Point defects in crystals that contain zinc and their maximum gap near the Fermi level and substitution energy

For 9 point defects in crystals that contain zinc, the maximum gap near the Fermi level and substitution energy were calculated with r2SCAN using GPAW 26.7.0 and are given below.

| crystal | crystal structure | defect | max. gap near the Fermi level (eV) | substitution energy (eV) |
|---|---|---|---|---|
| ZnTe | zinc blende | As-doped, cell of 32 atoms | 1.801 | 1.21 |
| Zn2HgS3 | P3m1 | Se-doped, cell of 36 atoms | 0.626 | 0.26 |
| Zn2Si2As3P | C2 | Te-doped, cell of 32 atoms | 1.337 | 1.79 |
| MgZn5Te3S3 | P3m1 | Se-doped, cell of 36 atoms | 0.969 | 0.08 |
| Zn2CdS3 | P3m1 | Al-doped, cell of 24 atoms | 2.221 | 0.39 |
| ZnHgS2 | P3m1 | Ga-doped, cell of 36 atoms | 0.722 | 1.28 |
| ZnCdTeSe | R3m | Ag-doped, cell of 28 atoms | 0.975 | 1.70 |
| ZnS | wurtzite | Cd-doped, cell of 36 atoms | 2.677 | 0.53 |
| ZnCu2SiSe4 | Pmn2_1 | Ga-doped, cell of 32 atoms | 0.433 | 1.38 |

No consistent connection is found here between maximum gap near the Fermi level and substitution energy.

The defects are neutral, and their energies refer to atoms exchanged with the pure elements.